# A comparison of density, elastic constant C12 and Young's modulus across crystals of space group F-43m

Here we consider 10 crystals of space group F-43m and report their density, elastic constant C12 and Young's modulus, which were calculated at the PET-OMAD-S level with UPET.

<table>
<tr><th>crystal</th><th>density (g/cm³)</th><th>C12 (GPa)</th><th>Young's modulus (GPa)</th></tr>
<tr><td>LiGaInPt</td><td>10.180</td><td>99.6</td><td>52</td></tr>
<tr><td>Be5Pt</td><td>7.598</td><td>63.8</td><td>334</td></tr>
<tr><td>GaIn4CuS8</td><td>4.826</td><td>60.5</td><td>24</td></tr>
<tr><td>MgZrGaRu</td><td>7.182</td><td>114.2</td><td>96</td></tr>
<tr><td>Li2GaPt</td><td>8.623</td><td>78.4</td><td>87</td></tr>
<tr><td>TaNbW2</td><td>16.134</td><td>179.3</td><td>184</td></tr>
<tr><td>GaAgPtRu</td><td>13.448</td><td>180.3</td><td>131</td></tr>
<tr><td>Li2CdAg</td><td>5.741</td><td>19.4</td><td>33</td></tr>
<tr><td>LiMgPdSn</td><td>6.420</td><td>68.5</td><td>90</td></tr>
<tr><td>Li2InPd</td><td>6.208</td><td>60.9</td><td>51</td></tr>
</table>

A higher elastic constant C12 generally goes along with a higher density in this set. Not every pair follows this pattern. Although MgZrGaRu has a higher elastic constant C12 than Li2GaPt, 114.2 GPa versus 78.4 GPa, its density of 7.182 g/cm³ is lower than that of Li2GaPt, which is 8.623 g/cm³.

The calculations leave open whether all of these crystals can be made. Several exist, so far, only on paper.